## Lattice parameter c and minimum optical phonon frequency of crystals with the wurtzite structure from calculation

Calculated lattice parameter c and minimum optical phonon frequency of 8 crystals with the wurtzite structure are collected in the table. All values were obtained with PET-OMAD-S in UPET.

```
crystal	c (Å)	min. optical phonon at Γ (cm⁻¹)
GeSn	7.1104	37
MgS	6.4142	80
AlSb	7.1395	48
NiSe	6.3434	59
MgSe	6.7790	42
WN	6.4409	91
MgO	5.0411	185
CuSe	6.4046	58
```

A larger lattice parameter c is, in most cases, accompanied by a lower minimum optical phonon frequency. Compared with NiSe, WN has a larger lattice parameter c (6.4409 Å against 6.3434 Å) but a higher minimum optical phonon frequency (91 cm⁻¹ against 59 cm⁻¹), contrary to the trend.